**Table of minimum direct gaps for crystals that contain tin**

For 12 crystals that contain tin, the minimum direct gaps given here come from GLLB-SC calculations run in GPAW. The geometries were relaxed with r2SCAN prior to these calculations. Unlike the other columns, the mean atomic mass follows directly from the formula.

| crystal | structure | mean atomic mass (u) | minimum direct gap (eV) |
|---|---|---|---|
| SnPbSeS | Amm2 | 109 | 1.5 |
| HfSnO4 | I4_1/amd | 60 | 5.0 |
| Mg4TiSnO8 | F-43m | 28 | 5.8 |
| Ge2SnTe3 | Cm | 108 | 0.9 |
| Ti2GeSnO8 | P3 | 35 | 6.5 |
| ZnSnO3 | R-3 | 46 | 3.5 |
| Si9Sn | I-4 | 37 | 1.6 |
| Na4SnO3 | Cc | 32 | 4.1 |
| HfSi2SnO8 | Imm2 | 40 | 5.6 |
| SrSnO3 | cubic perovskite | 51 | 4.2 |
| CaSnO3 | cubic perovskite | 41 | 4.9 |
| Si2Ge3Sn | I-4m2 | 65 | 0.5 |

The minimum direct gap of Ti2GeSnO8, 6.5 eV, is the largest minimum direct gap listed, while that of Si2Ge3Sn, 0.5 eV, is the smallest minimum direct gap. A higher mean atomic mass generally goes with a smaller minimum direct gap across these crystals.

HfSnO4 and Si9Sn go against this tendency: HfSnO4 has the higher mean atomic mass (60 u against 37 u), yet its minimum direct gap is larger (5.0 eV against 1.6 eV). The same deviation occurs for HfSi2SnO8 and Na4SnO3. With a mean atomic mass of 40 u against 32 u, HfSi2SnO8 has the higher mean atomic mass, while its minimum direct gap (5.6 eV) is larger than that of Na4SnO3 (4.1 eV). Averaged over the 8 crystals that contain oxygen, the minimum direct gap is 5.0 eV, compared with 1.1 eV for the rest.